For 8 crystals with the Heusler structure, the maximum zone-centre phonon frequency without LO shift, minimum optical phonon frequency and volume per atom were calculated with PBEsol, using SIESTA 5.4.2, and are collected in the following table.

| crystal | max. phonon at Γ, no LO shift (cm⁻¹) | min. optical phonon at Γ (cm⁻¹) | volume per atom (Å³) |
|---|---|---|---|
| LiGa2Ni | 419.1 | 164.73 | 12.5 |
| LiGa2Pt | 368.8 | 127.63 | 14.3 |
| LiGa2Pd | 374.1 | 132.38 | 14.3 |
| ScGa2Au | 226.9 | 104.76 | 17.1 |
| Li2MgSn | 350.4 | 152.68 | 18.3 |
| ScCdAg2 | 220.0 | 107.70 | 18.3 |
| LaTiPt2 | 172.6 | 35.79 | 19.6 |
| LiIn2Bi | 166.5 | 80.26 | 26.6 |

The largest volume per atom in the table is found for LiIn2Bi (26.6 Å³), and the smallest for LiGa2Ni (12.5 Å³). The maximum zone-centre phonon frequency without LO shift and the volume per atom broadly run in opposite directions: the crystals with a higher maximum zone-centre phonon frequency without LO shift mostly have a smaller volume per atom.

This does not hold for Li2MgSn and ScGa2Au. The maximum zone-centre phonon frequency without LO shift of Li2MgSn is higher (350.4 cm⁻¹ against 226.9 cm⁻¹), but its volume per atom is larger, at 18.3 Å³ against 17.1 Å³. A mean volume per atom of 14.6 Å³ is found for the 4 crystals that contain gallium, compared with 20.7 Å³ for the rest.